The table lists the band gaps of 7 crystals of space group F-43m that contain nitrogen, which I calculated with PBE in FLEUR MaX-R8.1. The geometries used here had been relaxed with PBEsol in advance. The mean atomic mass is not a calculated result but follows from the formula.

```
crystal    mean atomic mass (u)  band gap (eV)
TiSi4GeN8                  24.6            3.1
ZrSi4GeN8                  27.7            2.9
HfSi4GeN8                  34.0            3.0
SiGe5N8                    35.9            2.0
Si4GePbN8                  36.0            1.9
Zr5SiN8                    42.6            0.7
Hf5SiN8                    73.8            1.0
```

Of all entries, TiSi4GeN8 shows the largest band gap, at 3.1 eV, while the smallest band gap belongs to Zr5SiN8, at 0.7 eV. As a tendency, the crystals whose mean atomic mass is higher have a smaller band gap. An exception to this tendency: HfSi4GeN8 has a mean atomic mass of 34.0 u, above the 27.7 u of ZrSi4GeN8, but its band gap (3.0 eV) is larger than that of ZrSi4GeN8 (2.9 eV). I find no consistent direction for the band gap along TiSi4GeN8 3.1 eV, ZrSi4GeN8 2.9 eV, HfSi4GeN8 3.0 eV, a series in which one element moves down its group.

With PBE, calculated band gaps usually come out smaller than measured values.